We calculated the mean nearest-neighbour distance, interlayer binding energy and layer spacing of 10 sheets that contain tellurium with LDA, using SIESTA, and the results are listed below.

| crystal | form | mean nearest-neighbour distance (Å) | binding energy of the two layers (J/m²) | layer spacing (Å) |
|---|---|---|---|---|
| ScSbTe3 | parallel, Te over Sb | 2.905 | 0.2800 | 10.142 |
| Bi2TeSe2 | parallel, Se over Bi | 2.937 | 0.2361 | 9.937 |
| ScBiTeSe2 | parallel, Te over a deeper Se | 2.814 | 0.3081 | 9.604 |
| Cr2TeSe2 | turned 180°, Te over Cr | 2.540 | 0.3420 | 9.017 |
| InTe | turned 180°, Te over In | 2.784 | 0.2182 | 8.672 |
| Ga2TeSe | turned 180°, Te over a hollow | 2.491 | 0.1903 | 7.963 |
| PtTe | parallel, Te over Te | 2.612 | 0.3817 | 7.284 |
| MoTeS | parallel, Te over S | 2.510 | 0.1757 | 7.105 |
| WTeS | turned 180°, S over W | 2.515 | 0.3538 | 6.440 |
| CoTe2 | parallel, Te over Te | 2.509 | 0.5137 | 5.881 |

If you compare pairs of crystals, the one with the larger layer spacing mostly also has the larger mean nearest-neighbour distance. Compare Ga2TeSe with WTeS: Ga2TeSe has a larger layer spacing (7.963 Å versus 6.440 Å), and still its mean nearest-neighbour distance of 2.491 Å is smaller than the 2.515 Å of WTeS. Among these crystals, ScSbTe3 has the largest layer spacing (10.142 Å) and CoTe2 the smallest (5.881 Å).